The table lists the mean nearest-neighbour distance and surface energy of 16 films with (11-20) faces that contain oxygen, calculated with MACE-MPA-0 in MACE.

```
crystal,crystal structure,film,mean nearest-neighbour distance (Å),surface energy (J/m²)
Na2LiSbO4(11-20),P-6m2,3.6 Å,2.01,0.23
Zn3CdO4(11-20),P3m1,5.0 Å,1.96,0.79
MgGaInO4(11-20),R3m,8.5 Å,1.98,1.08
Ti2O(11-20),CdI2 type,6.0 Å,2.05,1.83
ScInO3(11-20),R3c,8.1 Å,2.07,1.31
AlInO3(11-20),R3c,7.8 Å,1.91,1.22
LaCuO2(11-20),R-3m,7.7 Å,1.93,0.76
TaAgO3(11-20),R-3c,11.0 Å,2.00,0.61
YAlO3(11-20),R-3c,7.9 Å,1.95,1.17
ZnCdO2(11-20),R3m,5.1 Å,1.98,0.70
SrCeO3(11-20),P3m1,9.6 Å,2.21,0.80
La2ScAlO6(11-20),R-3,8.3 Å,2.01,1.01
RuBiO3(11-20),R3c,8.7 Å,2.07,0.84
La2AlFeO6(11-20),R-3,8.3 Å,2.00,0.94
AlInCO(11-20),P3m1,5.2 Å,1.95,0.63
ScAlO3(11-20),R-3,5.1 Å,1.88,1.36
```

The mean nearest-neighbour distance ranges from 1.88 Å for ScAlO3(11-20) to 2.21 Å for SrCeO3(11-20). No consistent trend connects the mean nearest-neighbour distance with the surface energy in the table.